### The mean nearest-neighbour distance and band gap of crystals of three elements as calculated

The table below lists the mean nearest-neighbour distance and band gap of 19 crystals of three elements, as I calculated them with r2SCAN+D3(BJ)-ATM in the unnamed code. The mean atomic mass in the table is not a calculated result. It follows from the formula.

| crystal | structure | mean nearest-neighbour distance (Å) | mean atomic mass (u) | band gap (eV) |
|---|---|---|---|---|
| Au2IBr | I4_1md | 2.47 | 150.19 | 2.176 |
| Au2BrCl | I4_1md | 2.34 | 127.32 | 2.058 |
| In7As6P | R3 | 2.61 | 91.73 | 0.280 |
| In2PN | P-4m2 | 2.29 | 68.66 | 0.000 |
| MgZn3Se4 | Cm | 2.46 | 67.04 | 2.155 |
| Zr3TaC4 | Pm-3m | 2.32 | 62.83 | 0.000 |
| CdZnS2 | P-4m2 | 2.39 | 60.48 | 1.962 |
| YTaO4 | P2/c | 1.97 | 55.64 | 4.588 |
| NbCu3S4 | P-43m | 2.32 | 51.47 | 1.823 |
| Sr2SnO4 | Cmce | 2.15 | 51.14 | 3.738 |
| LaNbO4 | P-4m2 | 2.15 | 49.30 | 1.747 |
| Mg2SeS | P4/mmm | 2.66 | 39.91 | 2.869 |
| TiGeO4 | I-4m2 | 1.89 | 30.75 | 2.829 |
| CaTiO3 | I4/mcm | 2.04 | 27.19 | 2.762 |
| ScAlN2 | P4/mmm | 2.15 | 24.99 | 1.116 |
| TiSiO4 | P-42_1m | 1.80 | 23.32 | 2.035 |
| Li4ClF3 | Pm-3m | 2.18 | 15.03 | 8.582 |
| H6SeC8 | P2_1 | 1.21 | 12.07 | 2.627 |
| NaLiH2 | P4/mmm | 2.21 | 7.99 | 4.336 |

The mean nearest-neighbour distance of Mg2SeS, 2.66 Å, is the largest in the table, and that of H6SeC8, 1.21 Å, is the smallest. In most pairs of crystals, the one with the higher mean atomic mass also has the larger mean nearest-neighbour distance. I note In2PN and Mg2SeS as one departure from the rule. The mean atomic mass of In2PN (68.66 u) is higher than that of Mg2SeS (39.91 u), and still its mean nearest-neighbour distance, 2.29 Å, is smaller than 2.66 Å.